**Calculated densities for crystals that contain palladium**

The table below covers 8 crystals that contain palladium. Its columns give the densities. None of these values was measured. They come from r2SCAN calculations in VASP. No calculation is behind the mean atomic mass. You can read it off the formula.

| crystal | structure | density (g/cm³) | mean atomic mass (u) |
|---|---|---|---|
| PdPt | Fd-3m | 16.57 | 150.8 |
| CuAuPdSn | Pmm2 | 12.31 | 121.4 |
| NiPd3Ir2Si3 | Pm | 11.46 | 94.1 |
| FePd3 | Cu3Au type | 10.81 | 93.8 |
| Pd5PtSi2Ge | Amm2 | 10.76 | 95.1 |
| PdIrSi2 | Pmc2_1 | 10.13 | 88.7 |
| Al3Pd2 | P-3m1 | 6.14 | 58.8 |
| Sr2PdS3 | Immm | 4.35 | 63.0 |

Compare the mean atomic mass with the density. On the whole, a higher mean atomic mass comes with a higher density. Compare Pd5PtSi2Ge with NiPd3Ir2Si3. The mean atomic mass is 95.1 u for Pd5PtSi2Ge and 94.1 u for NiPd3Ir2Si3. By the tendency, you would expect the opposite of what we find: the density of Pd5PtSi2Ge is lower, 10.76 g/cm³ against 11.46 g/cm³. Heavier atoms do not always mean a denser crystal. In Pd5PtSi2Ge, the volume per atom is 14.7 Å³, compared with 13.6 Å³ in NiPd3Ir2Si3. That larger volume is why Pd5PtSi2Ge ends up less dense than NiPd3Ir2Si3, despite its heavier atoms. The density spans a range from 4.35 g/cm³ for Sr2PdS3 to 16.57 g/cm³ for PdPt.